**Table of lattice parameters a for crystals of space group Pc**

SIESTA calculations at the PBEsol level gave the lattice parameters a of the 10 crystals of space group Pc listed here. The column for mean atomic mass is derived from the formula alone.

```
crystal    mean atomic mass (u)  a (Å)
MgZnO2                     30.4  6.064
ZrTiO4                     33.8  4.951
ZrVO4                      34.4  4.930
NbVO4                      34.6  5.538
SnSiO4                     35.1  5.272
Zn2SiGeP4                  44.4  6.264
TaAlO4                     45.3  4.767
ZrHfO4                     55.6  5.107
HfWO4                      71.1  5.011
TaNbBi2                   173.0  5.413
```

There is no evident relation between mean atomic mass and lattice parameter a in these data. Averaged over the 3 crystals that contain zirconium, the lattice parameter a is 4.996 Å. The remaining crystals average 5.476 Å. Zn2SiGeP4 has the largest lattice parameter a in the table (6.264 Å), and TaAlO4 has the smallest (4.767 Å).